**Computed band gaps for a set of crystals that contain tungsten**

Calculations with revTPSS, carried out in VASP 6.6.1, gave the band gaps of 20 crystals that contain tungsten shown in the table. Before the properties were calculated, each structure had been relaxed at the PBE+D3(BJ) level. The values of mean atomic mass were taken from the formulas and were not part of the computed results.

| crystal | mean atomic mass (u) | band gap (eV) |
|---|---|---|
| TiW2MoS8 (P3m1) | 64.00 | 0.00 |
| Nb2ReWS8 (P-6m2) | 67.70 | 0.00 |
| WMoS4 (Pm) | 68.01 | 0.83 |
| ReWMo2S8 (P3m1) | 68.20 | 0.00 |
| W3MoS8 (Imm2) | 75.33 | 0.84 |
| WMoSeS3 (P3m1) | 75.82 | 0.71 |
| WMo3Se4S4 (Pm) | 76.32 | 0.73 |
| TaW3SeS7 (P3m1) | 86.32 | 0.00 |
| W2SeS3 (P3m1) | 90.47 | 0.82 |
| ReWSeS3 (P3m1) | 90.87 | 0.00 |
| TaWSe2S2 (P-6m2) | 97.81 | 0.00 |
| TaWSe2S2 (P3m1) | 97.81 | 0.00 |
| WSeS (Imm2) | 98.29 | 0.85 |
| WSeS (P6_3mc) | 98.29 | 0.80 |
| WMoSe4 (Pmma) | 99.28 | 0.76 |
| TaWSe4 (P-6m2) | 113.45 | 0.00 |
| WMoTe2Se2 (P3m1) | 115.49 | 0.60 |
| TaW3Te3Se5 (Pm) | 125.84 | 0.00 |
| WTeSe (P6_3mc) | 130.14 | 0.68 |
| WTeSe (P-3m1) | 130.14 | 0.52 |

For the 5 crystals that contain tantalum, the band gap averaged 0.00 eV. The other crystals averaged 0.54 eV. The data gave no indication that the band gap and the mean atomic mass were related.